Computed volume per atom and formation energy for a set of crystals that contain tantalum

For 15 crystals that contain tantalum, the volume per atom and formation energy are given in the following table. The values were obtained from calculations with PET-MAD-S 1.6 in UPET. It should be kept in mind that the mean atomic mass follows from the formula and is not a result of the calculations.

\begin{tabular}{lrrr}
\hline
crystal & volume per atom (Å³) & formation energy (eV/atom) & mean atomic mass (u) \\
\hline
TaGe (P6\_3/mmc) & 21.6 & 0.349 & 127 \\
Zr3Ta3Sn2 (Pmm2) & 20.3 & -0.211 & 132 \\
Ta3Nb3Sn2 (Pmm2) & 18.6 & -0.154 & 132 \\
Zr2HfTaGe4 (Pmmm) & 18.2 & -0.407 & 104 \\
TiTa3 (Cmmm) & 17.9 & 0.029 & 148 \\
Ta3Nb3Ga2 (Pmm2) & 17.3 & -0.214 & 120 \\
ZrTa2NbSi2 (Fmm2) & 16.8 & -0.661 & 100 \\
Ta3Ga2 (P4/mbm) & 16.5 & -0.347 & 136 \\
Ta2VW3 (Cmmm) & 16.2 & -0.077 & 161 \\
ZrTaC2 (P-6) & 13.5 & -0.250 & 74 \\
TiTaC2 (P6\_3mc) & 12.6 & -0.430 & 63 \\
TaRuN2 (P3m1) & 12.5 & -0.415 & 78 \\
ZrTa3C4 (Pmmm) & 11.6 & -0.814 & 85 \\
Ta4C3N (Fmm2) & 11.3 & -0.592 & 97 \\
TaNbC2 (Imma) & 11.2 & -0.719 & 74 \\
\hline
\end{tabular}

As a rule, crystals with a larger volume per atom are seen to have a higher formation energy as well, although there are exceptions. An exception to this tendency is formed by Zr2HfTaGe4 and Ta2VW3. The volume per atom of Zr2HfTaGe4 is larger (18.2 Å³ against 16.2 Å³), yet its formation energy (-0.407 eV/atom) is lower than that of Ta2VW3 (-0.077 eV/atom).